## Crystals that contain oxygen: maximum zone-centre phonon frequency without LO shift and volume per atom

We calculated the maximum zone-centre phonon frequency without LO shift and volume per atom of 14 crystals that contain oxygen. The method was PET-OMAD-S, and the program was UPET 0.3.1.

```
crystal,structure,"max. phonon at Γ, no LO shift (cm⁻¹)",volume per atom (Å³)
NaHO,P2_1/m,3666.6,10.33
ScPO4,I-4,1063.8,21.73
W3MoO12,I4mm,1026.8,13.92
Re3MoO12,Im-3m,952.8,13.27
Si2P2O,Cmc2_1,879.6,18.15
RuWO4,Cmmm,755.2,10.76
LaAlO3,cubic perovskite,650.3,10.92
CaHgO2,R-3m,648.6,16.97
InAgO2,R-3m,593.5,14.68
KBiO3,cubic perovskite,542.0,14.94
Ba2HfO4,I4/mmm,525.0,16.40
Ti2O,CdI2 type,514.2,11.88
CaZnO2,P-4m2,478.8,12.93
In2O,Pn-3m,326.1,21.44
```

Knowing the volume per atom of a crystal in this table does not help predict its maximum zone-centre phonon frequency without LO shift. Of all crystals listed, ScPO4 has the largest volume per atom (21.73 Å³). NaHO has the smallest volume per atom (10.33 Å³).